The outward shift of the neighbours and maximum shift of a host atom of 12 point defects in crystals that contain barium were calculated with PET-OMat-S in UPET 0.3.1 and are tabulated below.

| crystal | crystal structure | defect | mean outward shift of neighbours (Å) | max. shift of a host atom (Å) |
|---|---|---|---|---|
| Ba2TiPbO6 | Fm-3m | Ba vacancy, cell of 29 atoms | 0.1 | 0.10 |
| BaTiAg2S4 | I222 | Ti-on-Ag antisite, cell of 32 atoms | −0.2 | 0.97 |
| BaB6 | Pm-3m | B vacancy, cell of 27 atoms | 0.1 | 0.15 |
| BaRh2 | cubic Laves | Rh vacancy, cell of 23 atoms | 0.1 | 0.19 |
| BaPtSi3 | I4mm | Si-on-Pt antisite, cell of 25 atoms | 0.1 | 0.19 |
| BaFe2As2 | I4/mmm | Fe vacancy, cell of 24 atoms | −0.1 | 0.16 |
| BaTiO3 | P4mm | Ti-on-Ba antisite, cell of 40 atoms | −0.1 | 0.20 |
| Ba3Hf2SnO9 | P-3m1 | Ba vacancy (site 2 of 2), cell of 29 atoms | 0.0 | 0.07 |
| Ba2MnO3 | C2/c | Mn vacancy, cell of 23 atoms | 0.3 | 0.61 |
| BaNa2S2 | P-3m1 | Na vacancy, cell of 29 atoms | 0.2 | 0.27 |
| BaLi2GeS4 | I-42m | Li vacancy, cell of 31 atoms | 0.1 | 0.11 |
| BaAu5 | P6/mmm | Au vacancy (6-fold site), cell of 35 atoms | −0.1 | 0.07 |

The 3 crystals that contain sulfur have a mean maximum shift of a host atom of 0.45 Å, the others one of 0.19 Å. Across the table, maximum shift of a host atom does not follow outward shift of the neighbours in any evident way.